**Table of crystals of space group I4/mmm with their elastic constant C33, maximum zone-centre phonon frequency without LO shift, elastic constant C11 and Young's modulus**

Calculations with PBE, run in the unnamed code, provide the elastic constant C33, maximum zone-centre phonon frequency without LO shift, elastic constant C11 and Young's modulus of the 10 crystals of space group I4/mmm in the table below.

| crystal | C33 (GPa) | max. phonon at Γ, no LO shift (cm⁻¹) | C11 (GPa) | Young's modulus (GPa) |
|---|---|---|---|---|
| Y2ScBN4 | 425.6 | 788.00 | 194.0 | 202.12 |
| Sc2AlN3 | 369.3 | 699.59 | 420.9 | 370.63 |
| Sc3Ga2N5 | 353.8 | 673.77 | 374.9 | 324.56 |
| YAlIn2N4 | 339.7 | 578.15 | 249.7 | 262.07 |
| Y2ScGaN4 | 244.6 | 545.23 | 297.0 | 262.81 |
| Y2ScInN4 | 280.8 | 501.46 | 291.1 | 269.49 |
| Na4LiF5 | 93.8 | 460.92 | 85.7 | 76.03 |
| YScGe | 173.9 | 242.88 | 117.7 | 117.41 |
| YScPb | 140.2 | 211.39 | 91.6 | 86.81 |
| Cs2RbBr3 | 24.2 | 81.08 | 17.5 | 13.89 |

The Young's modulus ranges from 13.89 GPa for Cs2RbBr3 to 370.63 GPa for Sc2AlN3. As a rule, the Young's modulus is higher where the elastic constant C11 is higher. Y2ScGaN4 runs against this tendency: its elastic constant C11 is higher than that of Y2ScInN4 (297.0 GPa against 291.1 GPa), yet its Young's modulus is lower (262.81 GPa against 269.49 GPa). The 6 crystals that contain nitrogen have a mean Young's modulus of 281.95 GPa, the others a mean of 73.53 GPa.